**The band gap, electron affinity and surface energy of films that contain gallium from calculation**

Listed in the table are the band gap, electron affinity and surface energy of 11 films that contain gallium, computed with PBEsol using the GPAW 26.7.0 code.

| crystal | crystal structure | film | band gap (eV) | electron affinity (eV) | surface energy (J/m²) |
|---|---|---|---|---|---|
| ZnGa2S4(101) | I-42m | 4.7 Å | 2.1 | 4.26 | 0.628 |
| GaAgTe2(110) | I-42d | 11.1 Å | 1.2 | 3.93 | 0.345 |
| GaP(110) | zinc blende | 9.6 Å | 0.9 | 4.40 | 0.929 |
| AlGa4SbAs4(010) | Cm | 4.1 Å | 1.5 | 3.74 | 0.559 |
| Ga2Se3(0001) | P6_122 | 16.0 Å | 1.0 | 4.86 | 0.103 |
| GaInAsP(11-20) | P3m1 | 6.1 Å | 0.8 | 4.48 | 0.597 |
| AlGaBSb3(11-20) | P3m1 | 4.1 Å | 1.2 | 3.88 | 0.449 |
| GaAlSb2(11-20) | P3m1 | 4.3 Å | 1.4 | 3.87 | 0.489 |
| GaAlN2(11-20) | P3m1 | 9.4 Å | 2.4 | 3.54 | 2.300 |
| Ga3AsP2(110) | Cmc2_1 | 7.6 Å | 1.7 | 3.70 | 0.743 |
| Al3GaS6(010) | Cm | 5.4 Å | 1.7 | 4.26 | 0.438 |

At one end of the range is Ga2Se3(0001), whose electron affinity is largest in the table at 4.86 eV, and at the other end is GaAlN2(11-20), whose electron affinity is smallest, at 3.54 eV. If you sort the table by band gap, you will find that a larger band gap generally means a smaller electron affinity. Look at ZnGa2S4(101) and GaAlSb2(11-20) to see that the rule is not strict: ZnGa2S4(101) has a larger band gap (2.1 eV against 1.4 eV), but a larger electron affinity (4.26 eV against 3.87 eV). Taking the mean electron affinity of the 5 crystals that contain aluminium gives 3.86 eV, and the same mean for all the others gives 4.27 eV.